A table of elastic constant C11, elastic constant C44, elastic constant C33 and maximum zone-centre phonon frequency without LO shift for crystals of space group I4mm that contain germanium

The table below lists the elastic constant C11, elastic constant C44, elastic constant C33 and maximum zone-centre phonon frequency without LO shift of 9 crystals of space group I4mm that contain germanium, calculated with SevenNet-0 in SevenNet. Not all of these crystals may be possible to make, and calculations of this kind cannot decide that. Some exist only on paper.

| crystal | C11 (GPa) | C44 (GPa) | C33 (GPa) | max. phonon at Γ, no LO shift (cm⁻¹) |
|---|---|---|---|---|
| W3MoSi7Ge | 257.9 | 51.58 | 407.3 | 335.59 |
| MoSiGe | 240.9 | 49.33 | 358.1 | 295.01 |
| VSiGe | 225.2 | 67.77 | 300.6 | 293.01 |
| WSiGe | 221.4 | 48.11 | 360.3 | 274.73 |
| LaNi2SiGe | 175.5 | 38.96 | 144.2 | 304.20 |
| BaAuSi2Ge | 86.3 | 14.82 | 60.8 | 253.57 |
| BaAl2AuGe | 82.7 | 17.67 | 62.3 | 251.26 |
| LaIn2SiGe | 70.6 | 1.65 | 72.5 | 291.93 |
| BaIn2AuGe | 47.0 | 8.33 | 54.5 | 132.15 |

Compare the elastic constant C11 and maximum zone-centre phonon frequency without LO shift columns: a higher elastic constant C11 tends to go with a higher maximum zone-centre phonon frequency without LO shift. Not every pair follows this. For VSiGe and LaNi2SiGe the elastic constant C11 is 225.2 GPa and 175.5 GPa, and the maximum zone-centre phonon frequency without LO shift is 293.01 cm⁻¹ and 304.20 cm⁻¹, so VSiGe has the higher elastic constant C11 but the lower maximum zone-centre phonon frequency without LO shift. Averaged over the 3 crystals that contain gold, the maximum zone-centre phonon frequency without LO shift is 212.33 cm⁻¹. The remaining crystals average 299.08 cm⁻¹. The highest maximum zone-centre phonon frequency without LO shift in the table belongs to W3MoSi7Ge (335.59 cm⁻¹), the lowest to BaIn2AuGe (132.15 cm⁻¹).